This page collects 6 crystals that contain phosphorus together with their elastic constant C11, density of states near the Fermi level and bulk modulus, which we calculated with PBE using the unnamed plane-wave code. The mean atomic mass is not a result of the calculations but follows directly from the chemical formula.

```
crystal	C11 (GPa)	DOS within 0.2 eV of the Fermi level (states/eV per atom)	mean atomic mass (u)	bulk modulus (GPa)
SnP (rock salt)	156	0.33	74.8	73.63
ZrNiP2 (P4/nmm)	257	0.44	53.0	153.76
MgGa2P2 (R-3m)	133	0.08	45.1	67.48
Al2AsP (R-3m)	153	0.33	40.0	91.30
MgCuP (P-62m)	171	0.03	39.6	94.44
Sc5PN4 (R-3m)	308	0.17	31.2	169.29
```

Of all the crystals in the table, Sc5PN4 has the highest bulk modulus at 169.29 GPa, while MgGa2P2 has the lowest at 67.48 GPa. Sorting the table by bulk modulus shows the elastic constant C11 mostly rising with it, so crystals with a higher bulk modulus usually have a higher elastic constant C11. One exception to this is Al2AsP, which has a higher bulk modulus than SnP (91.30 GPa against 73.63 GPa), yet its elastic constant C11 of 153 GPa is lower than the 156 GPa of SnP.